## Computed work function, density of states near the Fermi level and mean nearest-neighbour distance of selected films that contain carbon

Calculations were carried out with GPAW at the PBE level for 18 films that contain carbon. The work function, density of states near the Fermi level and mean nearest-neighbour distance obtained are listed below.

| crystal | crystal structure | film | work function (eV) | DOS within 0.2 eV of the Fermi level (states/eV per atom) | mean nearest-neighbour distance (Å) |
|---|---|---|---|---|---|
| K2Ge2CS(11-20) | P3m1 | 5.2 Å | 1.5 | 0.225 | 2.39 |
| BaHfCCl(11-20) | R3m | 5.4 Å | 2.0 | 0.373 | 2.35 |
| HfC(001) | rock salt | 14.0 Å | 4.0 | 0.147 | 2.28 |
| ZrHfC2(110) | P4/mmm | 7.0 Å | 3.8 | 0.198 | 2.28 |
| TiNbAlC(11-20) | P-6m2 | 7.7 Å | 3.4 | 0.593 | 2.26 |
| Zr2CN(11-20) | R-3m | 4.9 Å | 3.3 | 0.421 | 2.25 |
| HfTaNbC3(110) | I4mm | 6.8 Å | 3.4 | 0.232 | 2.19 |
| Ta2Nb3C5(001) | – | 11 Å, Ta at the surface | 3.7 | 0.399 | 2.18 |
| NbC(001) | – | 9 Å, Nb at the surface | 3.6 | 0.406 | 2.14 |
| TiTaNbC3(010) | Imm2 | 8.9 Å | 3.6 | 0.272 | 2.13 |
| Mo2C(010) | Pbcn | 9.1 Å | 4.1 | 0.702 | 2.08 |
| V2BC(110) | P4/mmm | 4.2 Å | 4.5 | 0.608 | 2.07 |
| Ge3C(11-20) | P3m1 | 3.6 Å | 4.3 | 0.171 | 2.03 |
| V2CN(110) | P4/mmm | 8.3 Å | 4.0 | 0.809 | 2.00 |
| SiGeC(11-20) | P3m1 | 6.7 Å | 4.5 | 0.264 | 1.92 |
| NbSiC2(11-20) | R3m | 4.8 Å | 4.3 | 0.271 | 1.90 |
| WSiC2(11-20) | R3m | 4.7 Å | 4.6 | 0.458 | 1.88 |
| LaC2(001) | I4/mmm | 13.1 Å | 3.9 | 0.347 | 1.72 |

Crystals with a larger work function tend to have a smaller mean nearest-neighbour distance. Not every pair fits. For V2BC(110) the work function is 4.5 eV and the mean nearest-neighbour distance is 2.07 Å. For LaC2(001) they are 3.9 eV and 1.72 Å. The mean nearest-neighbour distance of V2BC(110) is larger, although its work function is larger. The largest mean nearest-neighbour distance in the table is found for K2Ge2CS(11-20) (2.39 Å), and the smallest for LaC2(001) (1.72 Å).